# Point defects in crystals that contain tin, with change in volume per atom, substitution energy and distance to the site's neighbours

Calculated change in volume per atom, substitution energy and distance to the site's neighbours are tabulated for 17 point defects in crystals that contain tin. Calculations were done with LDA in CP2K 2026.2.

```
crystal	crystal structure	defect	change in volume (%)	substitution energy (eV)	mean distance to neighbours (Å)
SnO	P4/nmm	Br-doped, cell of 32 atoms	7.30	3.73	2.8449
Si2Ge2SnC	P3m1	Bi-doped, cell of 24 atoms	2.89	1.76	2.6294
Si5Sn	P3m1	Mg-doped, cell of 24 atoms	2.14	1.50	2.6061
TiSnS4	P-3m1	Bi-doped, −1.2% biaxial strain in the (0001) plane, cell of 24 atoms	1.19	2.18	2.9358
Ge3Sn	P6_3mc	In-doped, cell of 32 atoms	1.17	0.30	2.5989
Sn2TeS3	R-3m	P-doped, cell of 24 atoms	0.78	1.73	2.5963
SnBiSbSe4	R3m	Cl-doped, cell of 28 atoms	0.33	-0.34	3.0563
Si7Sn	Amm2	Bi-doped, cell of 32 atoms	0.32	0.96	2.5992
SnS2	CdI2 type	Sb-doped, −1.2% biaxial strain in the (0001) plane, cell of 27 atoms	0.29	1.06	2.6132
MgSnAsP	I2_12_12_1	In-doped, cell of 32 atoms	0.15	0.61	2.5698
Si3Ge3Sn2	P3m1	Mn-doped, cell of 32 atoms	0.03	1.67	2.4003
GeSn	zinc blende	In-doped, cell of 32 atoms	-0.07	0.31	2.5898
Ge7Sn	P3m1	P-doped, cell of 32 atoms	-0.30	0.39	2.4265
Si3Ge4Sn	Amm2	Ga-doped, −2% biaxial strain in the (001) plane, cell of 32 atoms	-0.59	-0.10	2.3913
Si2GeSn	P-4m2	As-doped, cell of 32 atoms	-1.29	0.36	2.4302
Si3Sn	P3m1	Ga-doped, cell of 36 atoms	-1.36	-0.29	2.3690
TiSn2S6	C2/m	Al-doped, cell of 27 atoms	-3.11	-1.41	2.4195
```

The distance to the site's neighbours ranges from 2.3690 Å for Ga-doped Si3Sn to 3.0563 Å for Cl-doped SnBiSbSe4. Where the change in volume per atom is larger, the distance to the site's neighbours is usually larger as well. The trend is not followed by Mg-doped Si5Sn and Cl-doped SnBiSbSe4. The change in volume per atom of Mg-doped Si5Sn is larger (2.14 %, against 0.33 % for Cl-doped SnBiSbSe4), while the distance to the site's neighbours of Mg-doped Si5Sn, at 2.6061 Å, is smaller than the 3.0563 Å of Cl-doped SnBiSbSe4. A mean distance to the site's neighbours of 2.4894 Å is found for the 7 crystals that contain silicon, against 2.6651 Å for the rest.